## Crystals that contain nitrogen and their maximum zone-centre phonon frequency without LO shift, minimum optical phonon frequency and mean nearest-neighbour distance

The following table gives the maximum zone-centre phonon frequency without LO shift, minimum optical phonon frequency and mean nearest-neighbour distance for 11 crystals that contain nitrogen. Every entry is the result of a MACE-MPA-0 calculation performed with MACE.

| crystal | structure | max. phonon at Γ, no LO shift (cm⁻¹) | min. optical phonon at Γ (cm⁻¹) | mean nearest-neighbour distance (Å) |
|---|---|---|---|---|
| Hf3Ge3N8 | Pm | 745.6 | 59.2 | 1.921 |
| ScAl2InN4 | P3m1 | 743.3 | 52.4 | 1.982 |
| Ta8C3N5 | Pmm2 | 689.6 | −85.2 | 2.171 |
| Sc4GaIn2N7 | Imm2 | 598.1 | −108.9 | 2.221 |
| In6PN5 | Cm | 518.3 | 60.1 | 2.212 |
| Sc3InN4 | I4/mmm | 502.3 | 165.7 | 2.245 |
| AlInSbN | P-4m2 | 495.2 | 32.8 | 2.235 |
| LuIn2N3 | Immm | 493.2 | 105.4 | 2.342 |
| Hf2N | CdI2 type | 451.0 | 107.3 | 2.255 |
| Al8As4P3N | R3m | 450.2 | 71.6 | 2.270 |
| Na3N | ReO3 type | 372.9 | 100.7 | 2.378 |

The largest mean nearest-neighbour distance in the table belongs to Na3N and the smallest to Hf3Ge3N8. Looking down the table, I see that the crystals with a larger mean nearest-neighbour distance mostly show a lower maximum zone-centre phonon frequency without LO shift. A counterexample: Sc4GaIn2N7 (mean nearest-neighbour distance 2.221 Å, maximum zone-centre phonon frequency without LO shift 598.1 cm⁻¹) and In6PN5 (mean nearest-neighbour distance 2.212 Å, maximum zone-centre phonon frequency without LO shift 518.3 cm⁻¹). The mean nearest-neighbour distance of Sc4GaIn2N7 is larger, yet its maximum zone-centre phonon frequency without LO shift is higher.

A negative frequency in the table below is my shorthand for an imaginary one, and its presence tells us that this form of the structure is unstable.